The table lists the maximum atomic spin moment, gap between filled and empty levels and outward shift of the neighbours of 11 fluorine vacancies. I calculated all values with PBE in the unnamed plane-wave code.

```
crystal     crystal structure                                      defect  max. spin moment of an atom (μB)  gap between filled and empty levels (eV)  mean outward shift of neighbours (Å)
Li2TiF6              P4_2/mnm   F vacancy (site 1 of 2), cell of 35 atoms                              0.38                                      0.00                                  0.29
AgHF2                    R-3m                 F vacancy, cell of 51 atoms                              0.07                                      0.10                                 −0.06
La2SbClF2                P4mm                 F vacancy, cell of 23 atoms                              0.06                                      0.11                                  0.00
Y2P3H6F3                 P321                 F vacancy, cell of 41 atoms                              0.06                                      0.67                                  0.07
CaClF                P6_3/mmc                 F vacancy, cell of 23 atoms                              0.05                                      0.58                                  0.00
BeF2                   P3_121                 F vacancy, cell of 26 atoms                              0.05                                      1.67                                 −0.15
RbBe2BO3F2                R32                 F vacancy, cell of 35 atoms                              0.05                                      0.51                                  0.08
CaF2                 fluorite                 F vacancy, cell of 23 atoms                              0.03                                      0.61                                  0.02
SrCa2F6                I4/mmm  F vacancy (10-fold site), cell of 35 atoms                              0.03                                      0.59                                  0.00
MgF2                   rutile                 F vacancy, cell of 23 atoms                              0.02                                      0.50                                  0.01
LiF                 rock salt                 F vacancy, cell of 53 atoms                              0.02                                      1.41                                  0.04
```

Of the crystals in the table, the F vacancy in Li2TiF6 has the largest outward shift of the neighbours, at 0.29 Å, and the F vacancy in BeF2 has the smallest outward shift of the neighbours, at −0.15 Å. There is no clear trend linking the gap between filled and empty levels to the outward shift of the neighbours in these results.